Results for crystals of space group R-3c: volume per atom and maximum atomic spin moment

For 9 crystals of space group R-3c, the table lists volume per atom and maximum atomic spin moment. These are calculated values, obtained with PBE in VASP. Just to be clear, the mean atomic masses are not computed results but are simply derived from the formulae.

| crystal | volume per atom (Å³) | max. spin moment of an atom (μB) | mean atomic mass (u) |
|---|---|---|---|
| CaMn3Si7 | 14.7 | 1.99 | 36 |
| Sr2Ni6Au3 | 17.6 | 0.45 | 102 |
| YTiO3 | 11.8 | 0.80 | 37 |
| MnAl2Pb3 | 24.8 | 4.03 | 122 |
| YFe7Co3 | 13.6 | 2.64 | 60 |
| Zn2Al3Fe | 14.2 | 0.67 | 45 |
| CaNi3Ge7 | 16.3 | 0.00 | 66 |
| VMn3Al2 | 12.8 | 1.67 | 45 |
| ZrCo3Si7 | 13.1 | 0.00 | 42 |

If you take the 3 crystals that contain manganese, their mean maximum atomic spin moment comes to 2.56 μB, against 0.76 μB for the remainder. Comparing maximum atomic spin moment with volume per atom across these crystals, I find no recognisable pattern.